**Computed band gap, mean nearest-neighbour distance and effective hole mass for crystals of four elements**

Here are band gap, mean nearest-neighbour distance and effective hole mass of 18 crystals of four elements. Every number comes from an HSE06+D3 calculation in VASP 6.6.1.

```json
[
  {"crystal": "H4CN2O", "structure": "P-42_1m", "band gap (eV)": 6.692, "mean nearest-neighbour distance (Å)": 1.074, "hole mass (mₑ)": 4.707},
  {"crystal": "FeSn2C6N6", "structure": "P-3", "band gap (eV)": 4.902, "mean nearest-neighbour distance (Å)": 1.355, "hole mass (mₑ)": 3.284},
  {"crystal": "H2SeC4N", "structure": "P2_1/c", "band gap (eV)": 3.722, "mean nearest-neighbour distance (Å)": 1.281, "hole mass (mₑ)": 3.076},
  {"crystal": "H4CSN2", "structure": "P2_1/c", "band gap (eV)": 5.562, "mean nearest-neighbour distance (Å)": 1.141, "hole mass (mₑ)": 2.867},
  {"crystal": "H2C4NO", "structure": "P2_1/c", "band gap (eV)": 4.162, "mean nearest-neighbour distance (Å)": 1.217, "hole mass (mₑ)": 2.669},
  {"crystal": "H15C14SO", "structure": "P-1", "band gap (eV)": 1.585, "mean nearest-neighbour distance (Å)": 1.166, "hole mass (mₑ)": 2.626},
  {"crystal": "H4CSN2", "structure": "P-42_1m", "band gap (eV)": 4.942, "mean nearest-neighbour distance (Å)": 1.139, "hole mass (mₑ)": 2.289},
  {"crystal": "H4SeCN2", "structure": "P-42_1m", "band gap (eV)": 4.503, "mean nearest-neighbour distance (Å)": 1.159, "hole mass (mₑ)": 2.230},
  {"crystal": "TiAs2O6F2", "structure": "P-3m1", "band gap (eV)": 4.285, "mean nearest-neighbour distance (Å)": 1.686, "hole mass (mₑ)": 2.026},
  {"crystal": "TiN2O6F2", "structure": "P-3m1", "band gap (eV)": 3.010, "mean nearest-neighbour distance (Å)": 1.387, "hole mass (mₑ)": 2.000},
  {"crystal": "TeH5C5N3", "structure": "P-1", "band gap (eV)": 2.000, "mean nearest-neighbour distance (Å)": 1.207, "hole mass (mₑ)": 1.860},
  {"crystal": "TiP2O6F2", "structure": "P-3m1", "band gap (eV)": 4.128, "mean nearest-neighbour distance (Å)": 1.546, "hole mass (mₑ)": 1.835},
  {"crystal": "H4SeCN2", "structure": "Pmc2_1", "band gap (eV)": 4.030, "mean nearest-neighbour distance (Å)": 1.160, "hole mass (mₑ)": 1.133},
  {"crystal": "HC4IN", "structure": "P-1", "band gap (eV)": 2.025, "mean nearest-neighbour distance (Å)": 1.368, "hole mass (mₑ)": 1.069},
  {"crystal": "In4Sb4SeS3", "structure": "Cm", "band gap (eV)": 1.485, "mean nearest-neighbour distance (Å)": 2.628, "hole mass (mₑ)": 0.933},
  {"crystal": "In2Sb2SeS", "structure": "Pm", "band gap (eV)": 1.486, "mean nearest-neighbour distance (Å)": 2.639, "hole mass (mₑ)": 0.799},
  {"crystal": "Bi6Te3Se4S2", "structure": "P-1", "band gap (eV)": 1.537, "mean nearest-neighbour distance (Å)": 2.857, "hole mass (mₑ)": 0.659},
  {"crystal": "Sb6Te3Se4S2", "structure": "P-1", "band gap (eV)": 1.166, "mean nearest-neighbour distance (Å)": 2.682, "hole mass (mₑ)": 0.417}
]
```

The band gap of H4CN2O is the largest in the set (6.692 eV), and that of Sb6Te3Se4S2 is the smallest (1.166 eV). Band gap tends to follow effective hole mass: the entries with a larger effective hole mass mostly show a larger band gap.

H15C14SO goes against this: its effective hole mass is larger than that of TiP2O6F2 (2.626 mₑ against 1.835 mₑ), yet its band gap is smaller (1.585 eV against 4.128 eV). H2SeC4N and H4SeCN2 (P-42_1m) are another exception: H2SeC4N has the larger effective hole mass (3.076 mₑ against 2.230 mₑ), yet its band gap is smaller (3.722 eV against 4.503 eV). The 3 crystals that contain antimony have a mean band gap of 1.379 eV, the rest a mean of 3.806 eV. Band gap increases steadily down the group: TiN2O6F2 3.010 eV, TiP2O6F2 4.128 eV, TiAs2O6F2 4.285 eV.